Calculations with PBE in GPAW gave the ionisation energy, band gap and electron affinity of 7 films with (001) faces, which are collected in this table.

```
crystal,crystal structure,film,ionisation energy (eV),band gap (eV),electron affinity (eV)
Li2CO3(001),C2/c,8.7 Å,5.8,5.19,0.63
NaCl(001),rock salt,5.6 Å,6.8,5.02,1.81
SrTe2(001),Pa-3,4.0 Å,4.5,1.42,3.11
Si(001),C2/m,"4.7 Å, H-capped",5.3,1.84,3.42
HfCdO3(001),C2/m,21.2 Å,6.1,2.50,3.64
Si2Ge(001),C2/m,"10.1 Å, H-capped",4.9,1.27,3.64
Si3Ge2(001),C2/m,"16.1 Å, H-capped",4.7,0.94,3.77
```

In most cases, a larger band gap went with a smaller electron affinity. One counterexample was HfCdO3(001), whose band gap of 2.50 eV was larger than that of SrTe2(001), at 1.42 eV. Its electron affinity, 3.64 eV, was nevertheless larger than the 3.11 eV found for SrTe2(001).